Here we have 7 films with (11-20) faces. For each one the table gives the electron affinity, surface energy and minimum direct gap. These are calculated values, from r2SCAN runs in the unnamed code.

| crystal | crystal structure | film | electron affinity (eV) | surface energy (J/m²) | minimum direct gap (eV) |
|---|---|---|---|---|---|
| CoAgO2(11-20) | R-3m | 4.3 Å | 4.6 | 1.8 | 0.2 |
| MgZn2N2(11-20) | P-3m1 | 9.9 Å | 3.8 | 1.7 | 0.8 |
| AlBN2(11-20) | R3m | 8.5 Å | 2.2 | 1.3 | 3.1 |
| ZnAl4As4Se(11-20) | R3m | 4.0 Å | 3.5 | 0.6 | 2.4 |
| GaInSb2(11-20) | P3m1 | 6.8 Å | 4.4 | 0.4 | 1.2 |
| AlGaBi2(11-20) | P3m1 | 8.9 Å | 3.7 | 0.4 | 0.9 |
| KBrO3(11-20) | R3m | 8.9 Å | 2.1 | 0.2 | 4.8 |

A rough rule holds in this set. A larger minimum direct gap tends to come with a smaller electron affinity. Treat it as a tendency only. Not every pair follows the trend. For GaInSb2(11-20) the minimum direct gap is 1.2 eV and the electron affinity is 4.4 eV. For MgZn2N2(11-20) they are 0.8 eV and 3.8 eV. So GaInSb2(11-20) has the larger minimum direct gap, but its electron affinity is larger. Which crystal has the largest electron affinity? It is CoAgO2(11-20), at 4.6 eV. The smallest belongs to KBrO3(11-20), at 2.1 eV.